The following table gives electron affinity and minimum direct gap for 6 films that contain gallium. The values were obtained from RPBE calculations performed with GPAW. The crystal structures had been relaxed beforehand with LDA.

| crystal | crystal structure | film | electron affinity (eV) | minimum direct gap (eV) |
|---|---|---|---|---|
| ScAl2GaN4(110) | – | 8 Å, Ga at the surface | 3.356 | 1.444 |
| AlGa3O6(100) | – | 12 Å, Al at the surface | 3.849 | 2.805 |
| Ga2Te3(010) | Cc | 14.2 Å | 4.040 | 0.505 |
| GaInAsN(11-20) | R3m | 7.1 Å | 4.177 | 0.484 |
| Ga3InO6(100) | – | 12 Å, In at the surface | 4.218 | 2.374 |
| Ga2O3(100) | – | 12 Å, Ga at the surface | 4.491 | 2.473 |

The electron affinity and the minimum direct gap of these crystals do not appear to be related in any systematic way.